### Table of calculated lattice parameter c, mean nearest-neighbour distance and density for crystals of the WC type

We calculated the lattice parameter c, mean nearest-neighbour distance and density of 14 crystals of the WC type using r2SCAN as implemented in the unnamed code, and the results are collected in the following table.

| crystal | c (Å) | mean nearest-neighbour distance (Å) | density (g/cm³) |
|---|---|---|---|
| AgSb | 4.563 | 3.017 | 8.25 |
| InPd | 4.124 | 2.771 | 10.01 |
| NbCu | 4.646 | 2.744 | 8.58 |
| MgRu | 4.383 | 2.731 | 6.88 |
| CuAu | 4.269 | 2.690 | 14.55 |
| CuPt | 4.284 | 2.654 | 15.72 |
| LiPt | 4.201 | 2.629 | 12.31 |
| AlP | 3.027 | 2.553 | 2.89 |
| AlRh | 3.820 | 2.541 | 7.73 |
| NbS | 3.314 | 2.525 | 6.64 |
| InN | 2.916 | 2.361 | 8.19 |
| TiC | 2.686 | 2.210 | 4.62 |
| TiO | 2.818 | 2.146 | 5.53 |
| AlN | 2.560 | 2.069 | 3.88 |

In general, a higher density goes along with a larger lattice parameter c in this set. Not all pairs follow the trend. For InPd, the density is higher than for MgRu (10.01 g/cm³ against 6.88 g/cm³), while the lattice parameter c of InPd (4.124 Å) is smaller than that of MgRu (4.383 Å). While the density hardly differs between AgSb (8.25 g/cm³) and InN (8.19 g/cm³), the lattice parameter c does, being 4.563 Å for the former and 2.916 Å for the latter. For the 3 crystals that contain copper, the mean density amounts to 12.95 g/cm³, whereas the other crystals have a mean of 6.99 g/cm³.